### Calculated electron affinity and minimum direct gap for films with (11-20) faces

What follows are calculated electron affinity and minimum direct gap for 12 films with (11-20) faces. I did the calculations in GPAW 26.7.0 at the PBE level. I should mention that the geometries were relaxed beforehand with PBEsol.

```
crystal,crystal structure,film,electron affinity (eV),minimum direct gap (eV)
ZnSe(11-20),wurtzite,7.9 Å,3.62,2.2
ZnHgSeS(11-20),P3m1,8.0 Å,4.26,1.4
Zn2TeSe(11-20),P3m1,6.2 Å,3.44,2.2
Si(11-20),P6_3/mmc,"7.7 Å, H-capped",3.23,2.0
Cd2TeSe(11-20),P3m1,8.9 Å,3.99,1.6
GeSe(11-20),R3m,7.8 Å,3.96,0.8
Si3Ge2C(11-20),P3m1,3.6 Å,4.28,0.7
MgZnO2(11-20),P3m1,6.5 Å,3.50,2.3
Na3YCl6(11-20),R-3,3.5 Å,2.19,4.3
Ga2AsP(11-20),P3m1,3.9 Å,3.74,1.9
GaInAs2(11-20),P3m1,8.3 Å,3.84,1.3
GaP(11-20),wurtzite,7.7 Å,3.69,2.0
```

As far as I can see, electron affinity tends to drop as minimum direct gap rises in this set. One case that goes against this is ZnSe(11-20) and Si(11-20): ZnSe(11-20) has the larger minimum direct gap of the two (2.2 eV against 2.0 eV), yet its electron affinity of 3.62 eV is larger than the 3.23 eV of Si(11-20). Of all the crystals here, Si3Ge2C(11-20) has the largest electron affinity, 4.28 eV, and Na3YCl6(11-20) the smallest electron affinity, 2.19 eV.